### Table of defect formation energy and outward shift of the neighbours for point defects in crystals that contain bismuth

This table gives defect formation energy and outward shift of the neighbours for 19 point defects in crystals that contain bismuth. They were computed in MACE at the MACE-MPA-0 level.

```
crystal      crystal structure                                                     defect  defect formation energy (eV)  mean outward shift of neighbours (Å)
BiSb3Te6                     –   Sb-on-Te antisite (site 2 of 6), sheet, cell of 20 atoms                         0.592                                -0.060
BiSbSe3                      –  Bi-on-Se antisite (next to 3 Bi), sheet, cell of 35 atoms                         1.092                                -0.055
YPdBi             half-Heusler                         Y-on-Bi antisite, cell of 24 atoms                         2.332                                -0.100
PtBi2                     P31m                 Bi vacancy (site 3 of 3), cell of 26 atoms                         0.744                                 0.084
YBi                  rock salt                               Bi vacancy, cell of 31 atoms                         0.806                                 0.082
CuBiTeO                 P4/nmm                        Bi-on-Te antisite, cell of 32 atoms                         1.221                                 0.035
InNi3Bi                  P-6m2                               Bi vacancy, cell of 29 atoms                         0.365                                -1.091
Y2NiPdBi2                  R3m                        Ni-on-Pd antisite, cell of 24 atoms                         0.803                                -0.056
Bi2SeO2                 I4/mmm                        Bi-on-Se antisite, cell of 25 atoms                         1.877                                 0.018
Bi2Te2Se                     –                 Bi-on-Te antisite, sheet, cell of 35 atoms                         0.785                                -0.048
PdPtBiSb                  P3m1                               Sb vacancy, cell of 35 atoms                         1.647                                 0.189
BiSb3Te2Se4                  –          Sb vacancy (site 1 of 3), sheet, cell of 19 atoms                         1.347                                -0.001
CuBi                 NiAs type                        Bi-on-Cu antisite, cell of 32 atoms                         1.136                                 0.230
Ga2InBi2Sb                P3m1                        Bi-on-In antisite, cell of 24 atoms                         0.827                                 0.140
BiSbTe3                      –                 Bi-on-Sb antisite, sheet, cell of 20 atoms                        -0.287                                 0.062
Bi3SbSe6                     –          Se vacancy (site 3 of 6), sheet, cell of 19 atoms                         1.848                                -0.136
Bi2Sb2Te5Se                  –  Te-on-Sb antisite (next to 6 Te), sheet, cell of 20 atoms                         0.840                                -0.035
NaBi                    P4/mmm                        Na-on-Bi antisite, cell of 32 atoms                         0.869                                 0.075
TlBiS2                    R-3m                                S vacancy, cell of 27 atoms                         1.524                                 0.099
```

Within this table, the outward shift of the neighbours does not follow the defect formation energy in any clear way. The outward shift of the neighbours is largest for the Bi-on-Cu antisite in CuBi (0.230 Å) and smallest for the Bi vacancy in InNi3Bi (-1.091 Å). Defect energies are for neutral defects, with atoms exchanged with the pure elements.